Calculated work function and density of states near the Fermi level of films with (110) faces

The following table gathers calculated values of the work function and density of states near the Fermi level for 8 films with (110) faces. All of them come from r2SCAN calculations carried out in GPAW 26.7.0. All structures were first relaxed with PBEsol and then used as they were.

| crystal | crystal structure | film | work function (eV) | DOS within 0.2 eV of the Fermi level (states/eV per atom) |
|---|---|---|---|---|
| CuIr(110) | P4/mmm | 7.5 Å | 5.176 | 1.591 |
| TaAlRu2(110) | P4/mmm | 8.7 Å | 4.715 | 0.521 |
| HfRu(110) | CsCl type | 9.1 Å | 4.454 | 0.557 |
| Al(110) | fcc | 11.4 Å | 4.168 | 0.433 |
| WSiGe(110) | I4mm | 9.2 Å | 4.352 | 0.513 |
| Mo(110) | bcc | 4.4 Å | 4.397 | 0.962 |
| WMoSi2Ge2(110) | C2/m | 6.0 Å | 4.983 | 0.608 |
| AgW2(110) | – | 13 Å, Ag at the surface | 4.466 | 0.596 |

The work function spans a range from 4.168 eV for Al(110) to 5.176 eV for CuIr(110). There is a general tendency for the work function to be larger where the density of states near the Fermi level is higher. The tendency breaks down for Mo(110) and TaAlRu2(110): Mo(110) has the higher density of states near the Fermi level of the two (0.962 states/eV per atom against 0.521 states/eV per atom), yet its work function (4.397 eV) is smaller than that of TaAlRu2(110) (4.715 eV).